Basal-plane lattice thermal conductivity at 300 K, bulk modulus, mean nearest-neighbour distance and formation energy for a set of crystals of space group I4/mmm

The following table collects the calculated basal-plane lattice thermal conductivity at 300 K, bulk modulus, mean nearest-neighbour distance and formation energy of 11 crystals of space group I4/mmm. The calculations were carried out in VASP 6.6.1 at the PBEsol level.

<table>
<tr><th>crystal</th><th>basal-plane lattice thermal conductivity at 300 K (W/(m K))</th><th>bulk modulus (GPa)</th><th>mean nearest-neighbour distance (Å)</th><th>formation energy (eV/atom)</th></tr>
<tr><td>Al2GaN3</td><td>31.38</td><td>253.4</td><td>2.0268</td><td>−0.9798</td></tr>
<tr><td>Mg6ZnO7</td><td>24.71</td><td>164.7</td><td>2.1019</td><td>−2.6204</td></tr>
<tr><td>Mg4ZnO5</td><td>22.41</td><td>166.1</td><td>2.1010</td><td>−2.5386</td></tr>
<tr><td>Li6SeS2</td><td>8.99</td><td>39.7</td><td>2.4775</td><td>−1.3212</td></tr>
<tr><td>K2MgF4</td><td>3.81</td><td>51.0</td><td>2.1681</td><td>−3.1565</td></tr>
<tr><td>Na6SeS2</td><td>3.51</td><td>28.1</td><td>2.8441</td><td>−1.0551</td></tr>
<tr><td>Bi2SeO2</td><td>3.02</td><td>87.7</td><td>2.5043</td><td>−1.0537</td></tr>
<tr><td>K6SeS2</td><td>2.42</td><td>19.1</td><td>3.2059</td><td>−1.0756</td></tr>
<tr><td>BaCu2S2</td><td>1.98</td><td>77.1</td><td>2.5345</td><td>−1.0114</td></tr>
<tr><td>Rb2HgO2</td><td>1.51</td><td>28.2</td><td>2.2869</td><td>−1.0813</td></tr>
<tr><td>Cs2HgO2</td><td>0.88</td><td>24.8</td><td>2.3297</td><td>−1.0911</td></tr>
</table>

Crystals with a higher bulk modulus tend to have a higher basal-plane lattice thermal conductivity at 300 K as well. Of Bi2SeO2 and Li6SeS2, it is Bi2SeO2 that has the higher bulk modulus (87.7 GPa, against 39.7 GPa for Li6SeS2). Its basal-plane lattice thermal conductivity at 300 K, however, is lower: 3.02 W/(m K) against 8.99 W/(m K).

Likewise, BaCu2S2 has a higher bulk modulus than Na6SeS2, at 77.1 GPa compared with 28.1 GPa, but the basal-plane lattice thermal conductivity at 300 K of BaCu2S2 (1.98 W/(m K)) is lower than that of Na6SeS2 (3.51 W/(m K)). The highest basal-plane lattice thermal conductivity at 300 K in the table belongs to Al2GaN3, with 31.38 W/(m K), and the lowest to Cs2HgO2, with 0.88 W/(m K). In the series Li6SeS2 8.99 W/(m K), Na6SeS2 3.51 W/(m K), K6SeS2 2.42 W/(m K), a single element is replaced by the next one down its group, and the basal-plane lattice thermal conductivity at 300 K falls at each step.